## Tabulated volume per atom, lattice parameter c and minimum direct gap of crystals of space group I-42m that contain oxygen

Calculations with TPSS, carried out in VASP, provide the volume per atom, lattice parameter c and minimum direct gap of the 6 crystals of space group I-42m that contain oxygen listed below.

```json
[
  {"crystal": "Zr3HfO8", "volume per atom (Å³)": 11.271, "c (Å)": 10.41, "minimum direct gap (eV)": 4.256},
  {"crystal": "SrCaTi2O6", "volume per atom (Å³)": 11.734, "c (Å)": 7.88, "minimum direct gap (eV)": 2.263},
  {"crystal": "CaTi2PbO6", "volume per atom (Å³)": 11.813, "c (Å)": 7.91, "minimum direct gap (eV)": 1.893},
  {"crystal": "MgZn3O4", "volume per atom (Å³)": 12.082, "c (Å)": 9.18, "minimum direct gap (eV)": 1.345},
  {"crystal": "Zn3CdO4", "volume per atom (Å³)": 13.143, "c (Å)": 9.34, "minimum direct gap (eV)": 0.298},
  {"crystal": "CaZn3O4", "volume per atom (Å³)": 13.307, "c (Å)": 9.21, "minimum direct gap (eV)": 1.523}
]
```

No clear relation between volume per atom and lattice parameter c is apparent in this table.